The following table holds calculated values of the band gaps for 12 crystals that contain cadmium. The calculations were done with LDA in SIESTA. The calculations were done on structures that had previously been relaxed with rev-vdW-DF2. No calculation was needed for the mean atomic mass, since it follows from the formula.

| crystal | structure | mean atomic mass (u) | band gap (eV) |
|---|---|---|---|
| CdPbO2 | P4mm | 87.9 | 1.39 |
| CdSnO2 | P2_1/m | 65.8 | 0.54 |
| Zn3CdO4 | Cmm2 | 46.6 | 0.00 |
| CdSn3O4 | Cm | 66.6 | 0.78 |
| CdGe2SnTe5 | P3m1 | 112.7 | 0.00 |
| CdPTe3 | R-3 | 105.2 | 0.31 |
| CdNi2Br6 | C2/m | 78.8 | 0.52 |
| CdSn3O4 | P4mm | 66.6 | 0.46 |
| Cd2PI | P3m1 | 95.7 | 0.00 |
| ZnCd2SnO5 | P3m1 | 54.3 | 0.00 |
| CdGeSn2O4 | Cm | 60.8 | 0.77 |
| CdSn5O6 | P4mm | 66.8 | 0.24 |

Within this table, the mean atomic mass gives no clear indication of the band gap.

With LDA, band gaps are usually found to be smaller than the measured values.